# Summary of calculated net spin moment per atom and volume per atom in crystals that contain titanium

Here we summarize PBEsol calculations in the unnamed plane-wave code of the net spin moment per atom and volume per atom for 8 crystals that contain titanium. Unlike the other columns, the mean atomic mass is taken from the formula rather than calculated.

| crystal | net moment per atom (μB) | volume per atom (Å³) | mean atomic mass (u) |
|---|---|---|---|
| HfTi2VO8 (Pmm2) | 0.083 | 9.85 | 38 |
| Hf2TiVO8 (P-1) | 0.083 | 11.20 | 49 |
| La2TiBiO6 (R3) | 0.100 | 15.69 | 63 |
| Ti5In2CoN2 (I4/mmm) | 0.113 | 13.72 | 56 |
| Hf2TiMoO8 (Pm) | 0.167 | 10.75 | 52 |
| Ti2AlGaO6 (R3) | 0.200 | 9.82 | 29 |
| LaTiPt2 (Heusler) | 0.271 | 19.63 | 144 |
| TiNiO3 (R-3) | 0.400 | 9.79 | 31 |

For Ti2AlGaO6 and TiNiO3, the volume per atom hardly differs (9.82 Å³ against 9.79 Å³), whereas the net spin moment per atom does (0.200 μB against 0.400 μB). Across the table, the net spin moment per atom does not follow the volume per atom in any obvious way.